# Crystals that contain zirconium: calculated volume per atom and density

Using PET-OMAD-S in UPET 0.3.1, we computed the volume per atom and density of 12 crystals that contain zirconium. The table summarizes what came out. The mean atomic mass follows from the formula, so it does not depend on the method used.

| crystal | structure | mean atomic mass (u) | volume per atom (Å³) | density (g/cm³) |
|---|---|---|---|---|
| ZrHg3 | Cu3Au type | 173.25 | 20.67 | 13.92 |
| ZrHf3CN3 | Pm | 85.09 | 11.69 | 12.09 |
| Zr5Hf3N8 | P-6m2 | 68.98 | 11.58 | 9.89 |
| ZrHfC2 | P4/nmm | 73.43 | 12.49 | 9.76 |
| ZrTaSi | P4/nmm | 100.09 | 17.81 | 9.33 |
| ZrTi2FeNi2 | P2_1/m | 60.03 | 13.99 | 7.12 |
| Zr3HfSi4 | Pm | 70.56 | 17.14 | 6.84 |
| ZrMoP2 | Imm2 | 62.28 | 15.95 | 6.49 |
| ZrHfTi2O8 | Cmmm | 41.12 | 11.42 | 5.98 |
| Zr2SiGeO8 | Pmmm | 34.26 | 10.85 | 5.24 |
| Cs2ZrI6 | Fm-3m | 124.27 | 42.27 | 4.88 |
| ZrTeO5 | Amm2 | 42.69 | 15.07 | 4.70 |

Sorting by volume per atom and by mean atomic mass gives broadly similar orders, since crystals with a larger volume per atom tend to have a higher mean atomic mass. ZrMoP2 and ZrHf3CN3 go against this tendency. The volume per atom of ZrMoP2 (15.95 Å³) is larger than that of ZrHf3CN3 (11.69 Å³), yet its mean atomic mass (62.28 u) is lower than the mean atomic mass of ZrHf3CN3 (85.09 u).